# Computed c-axis Drude plasma energy, product of resistivity and mean free path and mean nearest-neighbour distance across crystals that contain iridium

The table below lists the calculated c-axis Drude plasma energy, product of resistivity and mean free path and mean nearest-neighbour distance of 12 crystals that contain iridium. All values were obtained with r2SCAN in the unnamed plane-wave code.

```
crystal  structure  c-axis Drude plasma energy (eV)  resistivity × mean free path (×10⁻¹⁶ Ω m²)  mean nearest-neighbour distance (Å)
In3Ir2       P-3m1                             4.21                                        10.6                               2.7263
TiIr3       I4/mmm                             5.10                                         9.2                               2.7275
Al3CuIr       P3m1                             4.07                                        16.8                               2.4779
NbIr        P4/mmm                             7.79                                         6.0                               2.7999
Pt2RhIr       P3m1                             5.22                                         5.1                               2.6904
IrRu        P4/nmm                             9.03                                         4.2                               2.6827
Ag3Ir        P-6m2                             5.52                                         8.8                               2.7844
Ga4CuIr       I422                             5.29                                        10.7                               2.5789
SrIrAs    P6_3/mmc                             1.81                                        11.9                               2.7170
Ir3Mo        P-6m2                             5.02                                         6.7                               2.7033
AgIr       WC type                             2.18                                         8.7                               2.7286
IrRu3        P-6m2                             7.25                                         5.3                               2.6393
```

Among these crystals, NbIr has the largest mean nearest-neighbour distance (2.7999 Å), while Al3CuIr has the smallest (2.4779 Å). Comparing the mean nearest-neighbour distance with the product of resistivity and mean free path across the table reveals no consistent pattern.